Static permittivity and maximum zone-centre phonon frequency without LO shift across crystals that contain oxygen

For this table we took 8 crystals that contain oxygen and ran PBEsol calculations in VASP to get their static permittivity and maximum zone-centre phonon frequency without LO shift.

```
crystal	structure	static relative permittivity	max. phonon at Γ, no LO shift (cm⁻¹)
CaZnO2	P3m1	10.11	519
ZrHf3O8	Amm2	58.00	680
TiGe3O8	P2/m	37.71	809
Sr2TiSnO6	Fm-3m	49.22	819
Ge2N2O	Imm2	7.86	874
CsSbP2O8	P-3	7.23	1222
MgCO3	R-3c	6.75	1448
KPH2SeO3	Cm	6.87	2296
```

On the whole, static permittivity and maximum zone-centre phonon frequency without LO shift pulled in opposite directions here. Where the static permittivity was higher, the maximum zone-centre phonon frequency without LO shift was mostly lower. Take Sr2TiSnO6 and CaZnO2. Sr2TiSnO6 had a higher static permittivity (49.22 vs. 10.11) but a higher maximum zone-centre phonon frequency without LO shift (819 cm⁻¹ vs. 519 cm⁻¹), which went against the trend.